**Crystals that contain cadmium: band gaps**

Listed below are 7 crystals that contain cadmium together with their band gaps, as calculated in Elk at the PBE level. The crystal structures had been relaxed beforehand with a different method, PBEsol. The column of mean atomic masses needs no calculation, since it comes straight from the formula.

| crystal | mean atomic mass (u) | band gap (eV) |
|---|---|---|
| CdS (rock salt) | 72.2 | 0.248 |
| MnCdSe2 (P3m1) | 81.3 | 0.218 |
| CdAs2 (I4_122) | 87.4 | 0.305 |
| Sc3CdAg2Sn3 (Amm2) | 91.0 | 0.000 |
| CdAg2Au (Heusler) | 131.3 | 0.000 |
| CdTe (P6_222) | 120.0 | 0.179 |
| Cd3HgTeSe3 (P3m1) | 112.8 | 0.000 |

There is a tendency, rather than a strict rule, for a higher mean atomic mass to accompany a smaller band gap. The trend does not hold for CdTe and Sc3CdAg2Sn3. Although the mean atomic mass of CdTe is higher (120.0 u against 91.0 u), its band gap of 0.179 eV is larger than the 0.000 eV of Sc3CdAg2Sn3.